# Bulk modulus and transverse speed of sound of elemental crystals

Using VASP 6.6.1 at the PBEsol level, we obtain the bulk modulus and transverse speed of sound for 9 elemental crystals. The table below summarizes them.

| crystal | bulk modulus (GPa) | transverse speed of sound (km/s) |
|---|---|---|
| Nb (Fd-3m) | 183 | 2.43 |
| B (R-3m) | 218 | 9.02 |
| La (P6_3/mmc) | 27 | 1.68 |
| Be (fcc) | 121 | 7.67 |
| Ca (fcc) | 18 | 2.23 |
| Ni (fcc) | 228 | 3.38 |
| C (P6_3/mmc) | 451 | 12.27 |
| Se (P3_221) | 29 | 1.90 |
| Ge (I4_1/amd) | 80 | 2.52 |

On the whole, the bulk modulus grows with the transverse speed of sound, although the trend admits exceptions. Compare B with Ni. The transverse speed of sound of B is higher (9.02 km/s against 3.38 km/s), while its bulk modulus is lower (218 GPa against 228 GPa). For the bulk modulus, C marks the upper end of the table at 451 GPa, and Ca marks the lower end at 18 GPa.